**Longitudinal speed of sound and Young's modulus calculated for crystals of two elements**

Below are the calculated longitudinal speed of sound and Young's modulus of 11 crystals of two elements. All values come from PET-OMAD-S calculations in UPET.

| crystal | longitudinal speed of sound (km/s) | Young's modulus (GPa) |
|---|---|---|
| Re2Si (I4/mmm) | 5.410 | 357 |
| AgPt (P-3m1) | 4.039 | 163 |
| TaB2 (P6/mmm) | 6.415 | 445 |
| Zn3Ag5 (Amm2) | 3.884 | 80 |
| MoN2 (P6_3/mmc) | 8.768 | 467 |
| Ga3Pt2 (P-3m1) | 4.022 | 120 |
| TiGa (P4/mmm) | 5.505 | 156 |
| PtIr3 (Cu3Au type) | 5.127 | 495 |
| ZrB2 (P6/mmm) | 8.885 | 463 |
| Nb2O5 (Pmmn) | 6.987 | 135 |
| LiLa3 (Cu3Au type) | 2.501 | 25 |

In this set, LiLa3 has the lowest longitudinal speed of sound, 2.501 km/s, and ZrB2 the highest, 8.885 km/s. The longitudinal speed of sound and the Young's modulus tend to rise together: a higher longitudinal speed of sound usually comes with a higher Young's modulus.

The tendency fails for Nb2O5 and PtIr3. Although Nb2O5 has the higher longitudinal speed of sound, 6.987 km/s against 5.127 km/s, its Young's modulus of 135 GPa is lower than the 495 GPa of PtIr3. The longitudinal speed of sound hardly distinguishes Re2Si from TiGa, at 5.410 km/s and 5.505 km/s. The Young's modulus, at 357 GPa and 156 GPa, does.